### Crystals that contain magnesium: calculated cohesive energies

The following values of cohesive energies were obtained from r2SCAN calculations in VASP for 10 crystals that contain magnesium. The geometries used here come from a relaxation carried out beforehand with AFQMC. Unlike the other columns, the mean atomic mass is not calculated but taken from the formula.

| crystal | mean atomic mass (u) | cohesive energy (eV/atom) |
|---|---|---|
| MgTe (rock salt) | 76 | 2.99 |
| MgSe (rock salt) | 52 | 3.59 |
| MgSe (zinc blende) | 52 | 3.60 |
| MgS (zinc blende) | 28 | 3.99 |
| MgS (rock salt) | 28 | 4.02 |
| Mg2C (antifluorite) | 20 | 3.52 |
| MgO (CsCl type) | 20 | 4.44 |
| MgO (zinc blende) | 20 | 5.09 |
| MgO (rock salt) | 20 | 5.25 |
| MgBeC (half-Heusler) | 15 | 4.21 |

The cohesive energy ranges from 2.99 eV/atom for MgTe to 5.25 eV/atom for MgO (rock salt). On the whole, a higher cohesive energy goes together with a lower mean atomic mass in this table. One exception concerns MgS (zinc blende) and Mg2C. The cohesive energy is higher for MgS (zinc blende) (3.99 eV/atom) than for Mg2C (3.52 eV/atom), while the mean atomic mass of MgS (zinc blende), at 28 u, is higher than that of Mg2C, at 20 u. For MgSe (rock salt) and Mg2C, the cohesive energy is nearly equal (3.59 eV/atom and 3.52 eV/atom), while the mean atomic mass differs markedly (52 u and 20 u). For the 3 crystals that contain oxygen, the cohesive energy averages 4.93 eV/atom. The other crystals average 3.70 eV/atom.